### Crystals that contain magnesium and their band gap and effective electron mass

Calculated values of band gap and effective electron mass are reported here for 7 crystals that contain magnesium. They were obtained with VASP at the PBEsol+U level. All calculations used structures that had been relaxed beforehand with PBE. Unlike the other columns, the mean atomic mass is obtained from the formula alone and not from the calculations.

```
crystal       structure  mean atomic mass (u)  band gap (eV)  electron mass (mₑ)
MgZnF4          P-42_1m                 27.61          5.226                0.50
MgZn2O3          Cmc2_1                 33.84          1.891                0.25
MgCdCo4O8         F-43m                 35.75          2.308                0.86
Mg2HfTiO6        P4/mmm                 37.10          0.535                0.27
MgZn4CdO6            Cm                 41.19          0.923                0.18
MgZn2Cd3O6           Cm                 49.02          0.422                0.13
Mg2Zn3Te3Se2        R3m                 78.55          0.728                0.12
```

MgCdCo4O8 shows the largest effective electron mass of all entries, 0.86 mₑ. At the other end of the range lies Mg2Zn3Te3Se2, with 0.12 mₑ. Crystals with a higher mean atomic mass generally have a smaller effective electron mass, although the trend is not without exceptions. MgCdCo4O8 and MgZnF4 depart from this trend: MgCdCo4O8 has the higher mean atomic mass (35.75 u against 27.61 u), yet its effective electron mass is larger (0.86 mₑ against 0.50 mₑ).

No conclusion about the synthesis of these crystals can be drawn from calculations of this type, and some of the structures exist only on paper.